# Calculated minimum direct gaps for crystals that contain oxygen

Below are minimum direct gaps for 13 crystals that contain oxygen. The values come from HSEsol calculations run in VASP. Structures come from an earlier relaxation with PBEsol. Mean atomic masses come from the formulas, not from the calculations. Some of these crystals exist only on paper. Calculations like these cannot tell which of them can be made.

\begin{tabular}{lrr}
\hline
crystal & minimum direct gap (eV) & mean atomic mass (u) \\
\hline
Al2CO (R3m) & 0.237 & 20.5 \\
YAgSO (Pmm2) & 2.070 & 61.2 \\
CaSnO2 (P4mm) & 2.572 & 47.7 \\
HfTiPb2O6 (Pmm2) & 3.559 & 73.7 \\
Ta2SbAsO8 (P1) & 3.638 & 57.2 \\
HfTiPb2O6 (Amm2) & 3.754 & 73.7 \\
HfTiO4 (I4\_1md) & 4.100 & 48.4 \\
HfSi3O8 (Cmmm) & 5.049 & 32.6 \\
TiO2 (P3\_121) & 5.102 & 26.6 \\
ZrHf2TiO8 (I-42m) & 5.172 & 52.0 \\
LaTaO4 (C2/m) & 5.667 & 64.0 \\
YTaO4 (P2/c) & 5.953 & 55.6 \\
HfO2 (P3\_121) & 6.109 & 70.2 \\
\hline
\end{tabular}

- HfO2 has the largest minimum direct gap in the table, 6.109 eV. Al2CO has the smallest, 0.237 eV.
- In this table, minimum direct gap and mean atomic mass show no clear relation.
- With minimum direct gap values of 5.102 eV and 5.172 eV, TiO2 and ZrHf2TiO8 are almost alike. In mean atomic mass they are not: 26.6 u against 52.0 u.